Calculated bulk modulus, shear modulus and elastic constant C13 of crystals of three elements

Below are 9 crystals of three elements with their bulk modulus, shear modulus and elastic constant C13. The values come from PBEsol calculations in the unnamed plane-wave code.

\begin{tabular}{lrrrr}
\hline
crystal & structure & bulk modulus (GPa) & shear modulus (GPa) & C13 (GPa) \\
\hline
Zr2HfN3 & P-3m1 & 273.24 & 164.7 & 188 \\
NbCo6W & P-6m2 & 289.32 & 146.3 & 168 \\
AlIrO4 & I4\_1md & 251.64 & 121.5 & 168 \\
HfV3N4 & P4/mmm & 295.73 & 159.7 & 142 \\
NiCuRu & P3m1 & 235.10 & 104.2 & 136 \\
ThMn2Ge2 & I4/mmm & 145.41 & 67.2 & 102 \\
SnPb6Se7 & R-3m & 53.67 & 30.6 & 42 \\
SrLiP & P-62m & 46.37 & 31.7 & 29 \\
Li3BiSe3 & R3c & 22.89 & 13.9 & 11 \\
\hline
\end{tabular}

The bulk modulus and the shear modulus tend to rise together. The tendency does not hold for NbCo6W and Zr2HfN3. Although NbCo6W has the higher bulk modulus of the two (289.32 GPa, 273.24 GPa), its shear modulus of 146.3 GPa is lower than the 164.7 GPa of Zr2HfN3. At 295.73 GPa, the bulk modulus of HfV3N4 is the highest in the table. That of Li3BiSe3, 22.89 GPa, is the lowest.